Calculated elastic constant C13, volume per atom, elastic constant C33 and elastic constant C11 of crystals that contain germanium

The table below lists elastic constant C13, volume per atom, elastic constant C33 and elastic constant C11 for 6 crystals that contain germanium, all calculated at the MACE-MPA-0 level with MACE 0.3.16.

```
crystal	structure	C13 (GPa)	volume per atom (Å³)	C33 (GPa)	C11 (GPa)
TaPtGe	P4/nmm	121.19	17.2	332.8	97.01
VIrRuGe	P4mm	194.20	13.8	326.9	351.14
Ge3N4	P31c	99.19	12.8	294.7	270.53
Ti2GeSnO6	P4/mmm	110.95	12.0	278.8	278.53
CdGeN2	R-3m	38.90	16.7	207.8	89.62
HfGeO4	P-4m2	64.07	10.8	162.7	271.63
```

The largest volume per atom in the table belongs to TaPtGe, at 17.2 Å³, and the smallest to HfGeO4, at 10.8 Å³. In general, the volume per atom is larger where the elastic constant C33 is higher, with some exceptions. Against this trend, Ge3N4 has a higher elastic constant C33 than CdGeN2 (294.7 GPa and 207.8 GPa), but its volume per atom of 12.8 Å³ is smaller than the 16.7 Å³ of CdGeN2.